Calculated volume per atom, density and lattice parameter c are given for 6 crystals of space group P6_222. The calculations were done with PW91 in VASP 6.6.1. Volumes calculated with PW91 are usually slightly larger than measured ones. As a result, densities are slightly too low.

```
crystal,volume per atom (Å³),density (g/cm³),c (Å)
TaGe2,16.58,10.890,6.820
NbSi2,14.89,5.541,6.627
TaSi2,14.76,8.889,6.603
TiSi2,14.27,4.037,6.597
VSi2,12.85,4.614,6.370
CrSi2,11.95,5.009,6.371
```

- The density and the lattice parameter c tend to rise together. A higher density is mostly found with a larger lattice parameter c.
- TaSi2 is an exception. Its density is higher than that of NbSi2 (8.889 g/cm³ against 5.541 g/cm³). Yet its lattice parameter c, 6.603 Å, is smaller than that of NbSi2, 6.627 Å.
- The density ranges from 4.037 g/cm³ for TiSi2 to 10.890 g/cm³ for TaGe2.